Computed minimum direct gap, density and mean nearest-neighbour distance for crystals that contain aluminium

For 16 crystals that contain aluminium, the table gives the minimum direct gap, density and mean nearest-neighbour distance obtained from PBE+D3(BJ) calculations in CP2K 2026.2.

| crystal | minimum direct gap (eV) | density (g/cm³) | mean nearest-neighbour distance (Å) |
|---|---|---|---|
| AlSb (wurtzite) | 1.032 | 4.2 | 2.663 |
| Cs2NaAlCl6 (Fm-3m) | 3.942 | 3.2 | 2.658 |
| LaAlS3 (I-4m2) | 0.289 | 3.4 | 2.512 |
| Al4SbAs3 (R3m) | 0.791 | 3.9 | 2.482 |
| GaAlAs2 (Pm) | 0.908 | 4.4 | 2.459 |
| Al5SbAs3P (Cm) | 1.218 | 3.6 | 2.444 |
| ZnAl2P2I2 (Fmm2) | 1.368 | 3.8 | 2.420 |
| AlCuCl4 (P2/m) | 1.797 | 3.1 | 2.352 |
| AlInCdO4 (R3m) | 1.101 | 6.0 | 2.005 |
| Al2GaInN4 (I-42m) | 1.865 | 5.1 | 1.947 |
| AlGa2N3 (P3m1) | 2.232 | 5.1 | 1.924 |
| AlGaCu2O4 (P-3m1) | 2.018 | 5.6 | 1.898 |
| AlGa3O6 (Cm) | 2.612 | 5.2 | 1.849 |
| AlBAsN (R3m) | 0.728 | 4.3 | 1.793 |
| SrAl2B2O7 (R32) | 4.779 | 2.7 | 1.556 |
| AlHO2 (Pnma) | 5.957 | 3.4 | 1.371 |

Of all entries, AlInCdO4 shows the highest density and SrAl2B2O7 the lowest, with 6.0 g/cm³ and 2.7 g/cm³ respectively. For these crystals, knowing the mean nearest-neighbour distance says little about the density. Averaged over the 5 crystals that contain gallium, the density comes to 5.1 g/cm³. For the others the mean is 3.8 g/cm³.